**Computed density of states near the Fermi level and distance to the site's neighbours of selected silicon-doped crystals that contain platinum**

This table covers 9 silicon-doped crystals that contain platinum. For each of them it gives the density of states near the Fermi level and distance to the site's neighbours. The values come from r2SCAN calculations run in the unnamed plane-wave code.

| crystal | crystal structure | defect | DOS within 0.4 eV of the Fermi level (states/eV per atom) | mean distance to neighbours (Å) |
|---|---|---|---|---|
| AlPt | P2_13 | Si-doped, cell of 32 atoms | 0.106 | 2.56 |
| PtSb2 | Pa-3 | Si-doped, cell of 48 atoms | 0.151 | 2.57 |
| Al6Ni2CuPt | P3m1 | Si-doped, cell of 30 atoms | 0.197 | 2.40 |
| AlCuPt2 | P4/mmm | Si-doped, cell of 32 atoms | 0.206 | 2.68 |
| PdPtGe | Pm | Si-doped, cell of 27 atoms | 0.213 | 2.57 |
| Zn3Al2Pt3 | Pm | Si-doped, cell of 32 atoms | 0.270 | 2.73 |
| Ti2Al2Cu2PtIr | P-4m2 | Si-doped, cell of 32 atoms | 0.467 | 2.61 |
| AlPt3 | Cu3Au type | Si-doped, cell of 32 atoms | 0.548 | 2.74 |
| Sc4GaPt3 | R-3m | Si-doped, cell of 32 atoms | 0.555 | 3.03 |

The distance to the site's neighbours ranges from 2.40 Å for Si-doped Al6Ni2CuPt to 3.03 Å for Si-doped Sc4GaPt3. The distance to the site's neighbours and the density of states near the Fermi level tend to rise together. This holds for most, though not necessarily all, entries. An exception appears with Si-doped AlPt and Si-doped Al6Ni2CuPt. With 2.56 Å, Si-doped AlPt has the larger distance to the site's neighbours, while Si-doped Al6Ni2CuPt has 2.40 Å. The density of states near the Fermi level of Si-doped AlPt, 0.106 states/eV per atom, is lower than the 0.197 states/eV per atom of Si-doped Al6Ni2CuPt. The distance to the site's neighbours is almost equal for Si-doped Zn3Al2Pt3 and Si-doped AlPt3, at 2.73 Å and 2.74 Å. The density of states near the Fermi level is not. It is 0.270 states/eV per atom for Si-doped Zn3Al2Pt3 and 0.548 states/eV per atom for Si-doped AlPt3.